**Table of lattice parameter a, density and formation energy for crystals of space group P-4m2 that contain carbon**

For 6 crystals of space group P-4m2 that contain carbon, this entry gives lattice parameter a, density and formation energy as obtained from PBE calculations in ABINIT. Being fixed by the formula, the mean atomic mass is listed for reference and was not calculated.

| crystal | a (Å) | density (g/cm³) | mean atomic mass (u) | formation energy (eV/atom) |
|---|---|---|---|---|
| ScInSnC2 | 4.1326 | 4.753 | 61 | 0.749 |
| Zr3Ti3In2C2 | 4.4322 | 6.424 | 67 | -0.545 |
| MoSiC2 | 3.1404 | 5.183 | 37 | 0.392 |
| ScInCdC2 | 3.9848 | 5.548 | 59 | 0.764 |
| ScZnInC2 | 3.8226 | 5.263 | 50 | 0.501 |
| ScInHgC2 | 4.0186 | 6.973 | 77 | 0.905 |

The mean atomic mass and the lattice parameter a mostly rise together in this table. ScInHgC2 runs against this tendency: its mean atomic mass of 77 u is higher than that of ScInSnC2 (61 u), yet its lattice parameter a, 4.0186 Å, is smaller than the 4.1326 Å of ScInSnC2.